**Calculated maximum gap near the Fermi level and maximum atomic spin moment for point defects in crystals that contain niobium**

Below are the maximum gap near the Fermi level and maximum atomic spin moment of 16 point defects in crystals that contain niobium. They were calculated with VASP 6.6.1, using r2SCAN.

```
crystal          crystal structure                                             defect  max. gap near the Fermi level (eV)  max. spin moment of an atom (μB)
ScNbO4                        P2/c                         Ge-doped, cell of 48 atoms                                 3.6                             0.301
Ba3MgTaNbO9                   P3m1         Ba vacancy (site 2 of 3), cell of 29 atoms                                 3.1                             0.303
TaNbO5                          P1                         Ti-doped, cell of 42 atoms                                 3.0                             0.099
Lu2TaNbO8                       P2         Lu vacancy (site 1 of 2), cell of 23 atoms                                 2.8                             0.494
LaYNb2O8                        C2         Nb vacancy (site 2 of 2), cell of 23 atoms                                 2.6                             0.383
Na2TaNbO6                       C2                  Nb interstitial, cell of 31 atoms                                 2.6                             0.693
Ba3MgNb2O9                   P-3m1         O vacancy (next to 2 Nb), cell of 29 atoms                                 2.4                             0.000
YNbO4                         P2/c                         Mo-doped, cell of 24 atoms                                 2.3                             0.802
Li3NbS4                      P-43m                         As-doped, cell of 32 atoms                                 2.0                             0.329
NbAlO4                        Pbcn                          N-doped, cell of 48 atoms                                 1.7                             0.567
LiNbO3                         R3c                         Fe-doped, cell of 40 atoms                                 1.5                             3.602
Sc2TaNbO8                     Immm                                            4.17% N                                 1.3                             0.544
Li2NbMn3O8                    C2/m                         Mg-doped, cell of 28 atoms                                 1.1                             3.634
Nb2O5                         C2/m                                           12.5% Ru                                 0.9                             1.825
Li4Nb3Mn3Te2O16                 Cm  Mn-on-Li antisite (site 4 of 4), cell of 28 atoms                                 0.8                             4.490
NbFeSb                half-Heusler                       Fe vacancy, cell of 23 atoms                                 0.4                             0.453
```

At 3.6 eV, Ge-doped ScNbO4 showed the largest maximum gap near the Fermi level of the table. The Fe vacancy in NbFeSb showed the smallest maximum gap near the Fermi level, at 0.4 eV. Maximum gap near the Fermi level and maximum atomic spin moment tended to move in opposite directions: where the maximum gap near the Fermi level was larger, the maximum atomic spin moment was mostly smaller. Mo-doped YNbO4 and the Fe vacancy in NbFeSb did not follow this tendency. Mo-doped YNbO4 had the larger maximum gap near the Fermi level of the two (2.3 eV against 0.4 eV), but its maximum atomic spin moment of 0.802 μB was larger than the 0.453 μB of the Fe vacancy in NbFeSb. Averaged over the 4 crystals that contain lithium, the maximum gap near the Fermi level was 1.4 eV. For the remaining crystals the mean was 2.2 eV.